**Ionisation energy, electron affinity and minimum direct gap of sheets that contain antimony**

The 7 sheets that contain antimony in this table are compared by ionisation energy, electron affinity and minimum direct gap. The calculations used RPBE+D3 and were run in GPAW. The structures were not relaxed with the method used here but were obtained earlier with PBE+D3(BJ).

```
crystal              form  ionisation energy (eV)  electron affinity (eV)  minimum direct gap (eV)
Sb2S3        single layer                    5.88                    4.50                     1.38
Sb2Te3       single layer                    4.81                    4.01                     0.87
BiSb3Te4Se2  single layer                    4.72                    3.90                     1.08
BiSbS3           2 layers                    5.29                    3.87                     1.46
BiSbTe3      single layer                    4.80                    3.86                     1.11
Sb2Se3           2 layers                    4.68                    3.85                     0.97
SbBr3            2 layers                    6.25                    3.82                     2.45
```

Of the crystals listed, SbBr3 has the highest ionisation energy, 6.25 eV, and Sb2Se3 has the lowest, 4.68 eV. With some exceptions, the crystals with larger minimum direct gaps are also those with higher ionisation energies. Compare BiSb3Te4Se2 (minimum direct gap 1.08 eV, ionisation energy 4.72 eV) with Sb2Te3 (minimum direct gap 0.87 eV, ionisation energy 4.81 eV). The minimum direct gap is larger for BiSb3Te4Se2, but the ionisation energy is lower, contrary to the tendency. Among the 3 crystals that contain tellurium, the ionisation energy averages 4.78 eV, and among the others it averages 5.53 eV.